My calculations with HSE06@PBE in GPAW gave the minimum direct gaps of the 20 crystals that contain zinc shown in the table. The crystal structures used here had already been relaxed with PBEsol. Unlike the other columns, the mean atomic mass comes from the formula and not from the calculations.

```
crystal        structure  minimum direct gap (eV)  mean atomic mass (u)
LiZnAlF6            P312                      8.6                    24
Mg3Zn4CdO8            Pm                      2.5                    36
ZrZnO3               R3c                      5.6                    41
MgZnSn2O6             Cm                      3.4                    42
Mg3Zn2CdS6          P3m1                      3.0                    42
MgZn5S6               R3                      3.6                    45
ZnBe2Cd3S6            P1                      3.0                    51
Zn3CdS4             Amm2                      2.9                    55
Zn4TeS3             P3m1                      1.1                    61
NaLaZn2Cd2P4          Pm                      1.3                    64
MgZn5Te3S3          P3m1                      1.3                    69
Zn4TeSe2S           P3m1                      1.3                    72
Zn3HgSe2S2          P3m1                      1.8                    77
ZnPbPF            P4/nmm                      0.9                    81
ZnCd2Se3            P3m1                      1.5                    88
MgZn3Hg2Se6           Cm                      1.3                    91
ZnCd5TeSe5            Cm                      1.2                    96
MgZnCd4Te4Se2       P3m1                      1.3                   101
MgZn3Hg2Te6           Cm                      1.2                   116
Zn2HgTe3          P6_3mc                      1.1                   119
```

The minimum direct gap and the mean atomic mass mostly move in opposite directions: when the minimum direct gap is larger, the mean atomic mass is usually lower. For ZnCd2Se3 and Zn4TeS3, the relation is reversed. The minimum direct gap of ZnCd2Se3 is larger (1.5 eV against 1.1 eV), but its mean atomic mass is higher (88 u against 61 u). Likewise, MgZn5S6 has a larger minimum direct gap than Mg3Zn4CdO8 (3.6 eV and 2.5 eV), while the mean atomic mass I calculated for MgZn5S6, 45 u, is higher than the 36 u I got for Mg3Zn4CdO8. Averaged over the 7 crystals that contain tellurium, the minimum direct gap is 1.2 eV. For the remaining crystals the average is 3.0 eV.